UPET calculations at the PET-MAD-S 1.6 level were carried out for 8 crystals of the CdI2 type, and the resulting mean nearest-neighbour distance and lattice parameter c are tabulated below.

| crystal | mean nearest-neighbour distance (Å) | c (Å) |
|---|---|---|
| Ag2O | 2.31 | 4.95 |
| CoSi2 | 2.32 | 5.36 |
| Cu2Ru | 2.55 | 6.41 |
| Rh2Ir | 2.70 | 6.61 |
| WMo2 | 2.74 | 2.75 |
| Al2Ge | 2.81 | 6.86 |
| Al2Sn | 2.88 | 7.14 |
| Al2Pb | 2.91 | 7.36 |

Where the mean nearest-neighbour distance is larger, the lattice parameter c is, as a rule, larger too. Against this trend, the lattice parameter c of WMo2 (2.75 Å) is smaller than that of CoSi2 (5.36 Å), even though the mean nearest-neighbour distance of WMo2 (2.74 Å) is larger than that of CoSi2 (2.32 Å).